**Crystals that contain gold: bulk modulus, elastic constant C11 and elastic constant C33**

This table holds calculated bulk modulus, elastic constant C11 and elastic constant C33 for 10 crystals that contain gold. The method is SevenNet-0, the program SevenNet.

| crystal | structure | bulk modulus (GPa) | C11 (GPa) | C33 (GPa) |
|---|---|---|---|---|
| AlCoAu | P3m1 | 161 | 230.34 | 247.2 |
| La2Ti3AuSi4 | P-4m2 | 108 | 132.88 | 173.6 |
| AlAu | R-3m | 117 | 118.85 | 202.8 |
| Ni2AuSn3 | P6_3/mmc | 95 | 111.74 | 153.8 |
| Tl2AgAuO4 | P-6m2 | 88 | 104.98 | 210.8 |
| Ba2AuPtAs2 | P-6m2 | 57 | 99.79 | 67.1 |
| AlAuSe2 | R3m | 32 | 87.10 | 19.9 |
| AgAu2Sn3 | R-3c | 69 | 72.30 | 92.6 |
| In2Au3SnBi3 | P3m1 | 53 | 62.86 | 59.9 |
| CsAuC2N2 | R-3 | 12 | 17.23 | 25.9 |

A higher bulk modulus tends to go with a higher elastic constant C11. AlAu and La2Ti3AuSi4 run against this: AlAu has the higher bulk modulus (117 GPa against 108 GPa), yet its elastic constant C11 is lower (118.85 GPa against 132.88 GPa).

The mean elastic constant C11 is 145.43 GPa among the 3 crystals that contain aluminium and 85.97 GPa among the rest. The elastic constant C11 is highest for AlCoAu and lowest for CsAuC2N2, at 230.34 GPa and 17.23 GPa.